## Computed volume per atom, lattice parameter c and density in a set of crystals of the NiAs type

Calculations with SevenNet-l3i5 in SevenNet gave the volume per atom, lattice parameter c and density of 7 crystals of the NiAs type, which are collected in the table.

```
crystal,volume per atom (Å³),c (Å),density (g/cm³)
PtBi,23.66,5.6018,14.178
ZnAu,19.32,5.6022,11.273
PdBi,23.24,5.7398,11.266
NiBi,19.76,5.2650,11.247
CrN,7.97,5.1546,6.873
TiSe,17.26,6.8288,6.102
SiC,8.54,4.8064,3.897
```

The data show that a higher density is usually found alongside a larger volume per atom. PdBi and ZnAu do not follow the tendency. The volume per atom is 23.24 Å³ for PdBi and 19.32 Å³ for ZnAu, so larger for PdBi, while the density of PdBi (11.266 g/cm³) is lower than that of ZnAu (11.273 g/cm³).

The relation used throughout is that density is the mean atomic mass, in u, divided by the volume per atom, in Å³, times 1.6605 for a result in g/cm³. Of all entries, PtBi has the highest density (14.178 g/cm³) and SiC the lowest (3.897 g/cm³). Along NiBi 11.247 g/cm³, PdBi 11.266 g/cm³, PtBi 14.178 g/cm³, where a single element moves down its group, the density increases from each member to the next.